Calculations were carried out with FLEUR at the PBEsol level for 10 crystals that contain lead. The band gaps obtained are listed below. All structures had been relaxed previously, using PBE. The mean atomic mass was determined from the formula of each crystal, not from the calculations.

| crystal | band gap (eV) | mean atomic mass (u) |
|---|---|---|
| SiGe2SnPb8 (I4/mmm) | 0.000 | 162 |
| Sn3PbS4 (R-3m) | 0.000 | 86 |
| Ni6PbSb (P4/mmm) | 0.000 | 85 |
| AgPb3 (Cu3Au type) | 0.000 | 182 |
| GePb3 (P-4m2) | 0.000 | 174 |
| SnPbTe2 (Pmm2) | 0.164 | 145 |
| MgCdPb2O6 (R3) | 0.254 | 65 |
| CaSn2PbO6 (Pmm2) | 1.045 | 58 |
| Li8PbO6 (R-3) | 2.291 | 24 |
| BaZr2PbO6 (P4/mmm) | 3.209 | 62 |

A larger band gap is, in most cases, accompanied by a lower mean atomic mass. A departure from this tendency is seen for SnPbTe2 and Ni6PbSb. Although the band gap of SnPbTe2 (0.164 eV) is larger than that of Ni6PbSb (0.000 eV), its mean atomic mass is higher, at 145 u against 85 u. A mean band gap of 1.700 eV is obtained for the 4 crystals that contain oxygen, compared with 0.027 eV for the rest.